Below are volume per atom and density of 16 crystals that contain silver. None of the values is measured. They were computed in SevenNet 0.13.0 with SevenNet-l3i5. The mean atomic mass is not a calculated result. It follows from the formula.

```
crystal,structure,mean atomic mass (u),volume per atom (Å³),density (g/cm³)
AlGa3Ag4O8,R-3m,49.7,12.248,6.7
TaNbAg2O6,Fm-3m,58.6,12.901,7.5
Al2Cu5Ag,Amm2,59.9,13.261,7.5
InAgO2,R-3m,63.7,15.459,6.8
La3AgSiS7,P6_3,64.8,23.165,4.6
AlAgTeS,C2,73.6,26.071,4.7
Ni2Cu3AgSn2,Pm,81.7,14.681,9.2
Co3Ag3Sn2,R3m,92.2,15.874,9.6
CuAg2Sb,Pmm2,100.3,18.472,9.0
Co2AgIr,Pmmm,104.5,13.739,12.6
RbIn6Ag4,P-6m2,109.6,25.416,7.2
In2Ag2Au3Sn3,Pm,139.2,23.462,9.9
AgSnBi,R-3m,145.2,30.311,8.0
AgPt,P4/mmm,151.5,16.799,15.0
AgPb,CsCl type,157.5,25.039,10.4
AgPb3,Fm-3m,182.4,28.424,10.7
```

- The trend is positive. A higher mean atomic mass usually comes with a larger volume per atom.
- The trend fails for AgPt and AlAgTeS. By mean atomic mass, AgPt is ahead: 151.5 u against 73.6 u. By volume per atom, the result is smaller for AgPt: 16.799 Å³ against 26.071 Å³.
- For volume per atom, AgSnBi leads with 30.311 Å³. AlGa3Ag4O8 comes last with 12.248 Å³.
- By mean atomic mass, InAgO2 and La3AgSiS7 are almost equal, at 63.7 u and 64.8 u. By volume per atom, they are not, at 15.459 Å³ and 23.165 Å³.
- Mean volume per atom: 13.536 Å³ for the 3 crystals that contain oxygen, 21.132 Å³ for all others.